## Crystals of space group Pmm2 that contain bismuth: lattice parameter a and Poisson's ratio

For 8 crystals of space group Pmm2 that contain bismuth, UPET 0.3.1 calculations at the PET-OMat-S level give the lattice parameter a and Poisson's ratio shown below.

```
crystal      a (Å)  Poisson's ratio
Cr2TlBiO6    3.816           0.2652
Ti4Al2BiSb   3.911           0.3198
NiCuSnBi     4.167           0.3155
CuPdSnBi     4.216           0.3688
In2Ni6BiSb   4.229           0.3351
Ga4BiSbAs2   4.269           0.2394
Ga2In2Bi3As  4.569           0.2851
In4BiSb2P    4.596           0.2886
```

The lattice parameter a is largest for In4BiSb2P, at 4.596 Å, and smallest for Cr2TlBiO6, at 3.816 Å. In this table, lattice parameter a and Poisson's ratio show no clear relation.